# Computed electronic permittivity and band gap of crystals that contain thallium

For 9 crystals that contain thallium, we calculated the electronic permittivity and band gap with PBEsol, using the unnamed plane-wave code. The results are given below. The mean atomic mass is not a calculated result but follows directly from the chemical formula.

```
crystal       structure  mean atomic mass (u)  electronic relative permittivity  band gap (eV)
AlTlF4           P4/mmm                 51.23                             2.833           4.15
Cs3TlSn2Cl12      P-4m2                 70.33                             3.204           2.52
CsTl3Sn2Cl12      P-4m2                 78.27                             3.739           2.35
KLi3Tl2I3Br3         Cm                 90.76                             4.517           2.50
TlCl          rock salt                119.91                             4.653           2.09
KTlO               C2/m                 86.49                             5.183           1.09
CsTlO              C2/m                117.76                             5.256           1.38
TlI           rock salt                165.64                             6.575           1.77
TlPbI3             Cmcm                158.46                             7.110           1.95
```

Values of the band gap lie between 1.09 eV, for KTlO, and 4.15 eV, for AlTlF4. Crystals with a higher electronic permittivity tend to have a smaller band gap. TlPbI3 departs from this trend. Its electronic permittivity is higher than that of KTlO (7.110 against 5.183), yet its band gap is larger (1.95 eV against 1.09 eV).